For 9 point defects in crystals that contain gallium, the density of states near the Fermi level and distance to the site's neighbours given here were obtained from calculations with r2SCAN, performed in VASP 6.6.1.

| crystal | crystal structure | defect | DOS within 0.4 eV of the Fermi level (states/eV per atom) | mean distance to neighbours (Å) |
|---|---|---|---|---|
| GaAu | Pnma | 25% Si | 0.270 | 2.740 |
| Ga3AsN2 | P3m1 | O-doped, cell of 24 atoms | 0.138 | 2.114 |
| Ga2InAu2 | P6_3/mmc | 8.33% Cd | 0.310 | 2.861 |
| Zr10AlGaSn6 | P-31m | 10% Hf | 0.567 | 3.028 |
| Ti2GaC | P6_3/mmc | 12.5% Pb | 0.339 | 2.994 |
| GaBSb2 | R3m | 7.14% Ge | 0.101 | 2.305 |
| GaIn3AsN3 | Pm | 16.7% Cd | 0.086 | 2.231 |
| Nb3Ga2 | P4/mbm | 25% Si | 0.360 | 2.639 |
| ZrGa3 | I4/mmm | 16.7% Al | 0.285 | 2.903 |

In general, the density of states near the Fermi level tends to be higher where the distance to the site's neighbours is larger. One deviation concerns ZrGa3 with 16.7% Al and Nb3Ga2 with 25% Si. The distance to the site's neighbours is larger for ZrGa3 with 16.7% Al, at 2.903 Å against 2.639 Å, but the density of states near the Fermi level of ZrGa3 with 16.7% Al, 0.285 states/eV per atom, is lower than that of Nb3Ga2 with 25% Si, 0.360 states/eV per atom. Zr10AlGaSn6 with 10% Hf and Ti2GaC with 12.5% Pb have nearly the same distance to the site's neighbours, 3.028 Å and 2.994 Å, yet their densities of states near the Fermi level differ clearly, at 0.567 states/eV per atom and 0.339 states/eV per atom.